Films with (10-10) faces: mean nearest-neighbour distance, density of states near the Fermi level and work function

Below are 15 films with (10-10) faces. For each, the table gives mean nearest-neighbour distance, density of states near the Fermi level and work function as calculated with LDA in the unnamed code.

| crystal | crystal structure | film | mean nearest-neighbour distance (Å) | DOS within 0.2 eV of the Fermi level (states/eV per atom) | work function (eV) |
|---|---|---|---|---|---|
| CoRe3(10-10) | P6_3/mmc | 9.2 Å | 2.5722 | 0.893 | 5.0 |
| Ta3Ru2N5(10-10) | – | 7 Å, Ru at the surface | 2.0198 | 0.422 | 4.9 |
| CoRe2W(10-10) | – | 9 Å, W at the surface | 2.5773 | 1.107 | 4.8 |
| Ti4Al(10-10) | – | 13 Å, Al at the surface | 2.6465 | 1.008 | 4.8 |
| TaN(10-10) | P-62m | 16.3 Å | 2.0613 | 0.232 | 4.6 |
| CoRe2Mo(10-10) | – | 9 Å, Mo at the surface | 2.5756 | 1.182 | 4.5 |
| Ti4Ta(10-10) | – | 13 Å, Ta at the surface | 2.6632 | 1.373 | 4.4 |
| TiFe2(10-10) | P6_3/mmc | 7.9 Å | 2.3733 | 1.369 | 4.3 |
| Ti4Nb(10-10) | – | 13 Å, Nb at the surface | 2.6635 | 1.411 | 4.3 |
| Ta3Nb2N5(10-10) | – | 7 Å, Nb at the surface | 2.0619 | 0.424 | 4.3 |
| TiS(10-10) | NiAs type | 5.5 Å | 2.3659 | 0.660 | 4.2 |
| Ta3V2N5(10-10) | – | 7 Å, V at the surface | 2.0104 | 0.586 | 4.2 |
| YTaC2(10-10) | R-3m | 5.6 Å | 2.0893 | 0.620 | 4.1 |
| Ti(10-10) | – | 13 Å, Ti at the surface | 2.6265 | 1.277 | 3.9 |
| BaMg2(10-10) | P6_3/mmc | 11.2 Å | 3.2477 | 0.948 | 2.6 |

No clear trend connects work function with mean nearest-neighbour distance for these crystals. For work function, the top value is 5.0 eV, for CoRe3(10-10). The bottom value is 2.6 eV, for BaMg2(10-10). Crystals that contain rhenium number 3. On average their work function is 4.8 eV. For the remaining crystals it is 4.2 eV.